### Table: distance to the site's neighbours and change in volume per atom for point defects in crystals that contain tantalum

We ran PET-MAD-S 1.6 calculations in UPET 0.3.1 on 10 point defects in crystals that contain tantalum and collected their distance to the site's neighbours and change in volume per atom in the table below.

```
crystal     crystal structure                      defect  mean distance to neighbours (Å)  change in volume (%)
Ta3CrMo2N6               P3m1                     16.7% O                           2.2852                   0.2
Ta3Nb2C5                 R-3m                    16.7% Hf                           2.2873                   1.1
TiTa2Nb2N5               C2/m                        5% O                           2.3464                   0.4
TaWC                     P3m1  Si-doped, cell of 27 atoms                           2.3542                   3.0
TaNbN                    P31m                    16.7% Sb                           2.6119                   3.1
TaNbAs2                  Imm2                    11.1% Zr                           2.6750                   0.8
TaNb3Co8                P-4m2  Ti-doped, cell of 24 atoms                           2.7773                  −0.5
Ti3TaSi4                 Pmmm                    6.25% As                           2.8887                   1.4
Ta                        bcc                    6.25% Hf                           2.9208                   1.1
TaWMo                    I4mm                      20% Nb                           2.9827                   0.9
```

As far as this table goes, the change in volume per atom and the distance to the site's neighbours are not related in any obvious way. No crystal in the table has a distance to the site's neighbours above that of TaWMo with 20% Nb (2.9827 Å) or below that of Ta3CrMo2N6 with 16.7% O (2.2852 Å).